# Degree of spin polarisation near the Fermi level, maximum atomic spin moment and density of states near the Fermi level of crystals that contain cobalt

The table holds calculated degree of spin polarisation near the Fermi level, maximum atomic spin moment and density of states near the Fermi level of 7 crystals that contain cobalt. Method: LDA. Program: SIESTA. The structures used here come from a relaxation with PBEsol. That step came first. The column for mean atomic mass is not a result of the calculations. It is taken from the formula.

| crystal | structure | degree of spin polarisation (%) | max. spin moment of an atom (μB) | mean atomic mass (u) | DOS within 0.2 eV of the Fermi level (states/eV per atom) |
|---|---|---|---|---|---|
| GaCo4Ge3 | R3 | 21.2 | 0.15 | 65.42 | 0.9 |
| MnCoB2 | P2_1/m | 34.8 | 1.39 | 33.87 | 0.7 |
| AlCoCu | Imma | 45.4 | 0.83 | 49.82 | 0.7 |
| Co7Pt | Fmm2 | 56.4 | 1.63 | 75.95 | 0.9 |
| Co3Cu4 | R-3m | 59.4 | 1.39 | 61.57 | 1.0 |
| Co6NiPd | Pmm2 | 66.9 | 1.62 | 64.84 | 1.0 |
| Co2Cu | I4/mcm | 71.1 | 1.59 | 60.47 | 1.2 |

The maximum atomic spin moment is largest for Co7Pt (1.63 μB) and smallest for GaCo4Ge3 (0.15 μB). Crystals with a higher degree of spin polarisation near the Fermi level mostly have a larger maximum atomic spin moment as well. Compare Co2Cu and Co7Pt. For Co2Cu, the degree of spin polarisation near the Fermi level is 71.1 %, for Co7Pt it is 56.4 %. So the degree of spin polarisation near the Fermi level of Co2Cu is higher. But the maximum atomic spin moment of Co2Cu, 1.59 μB, is smaller than that of Co7Pt, 1.63 μB.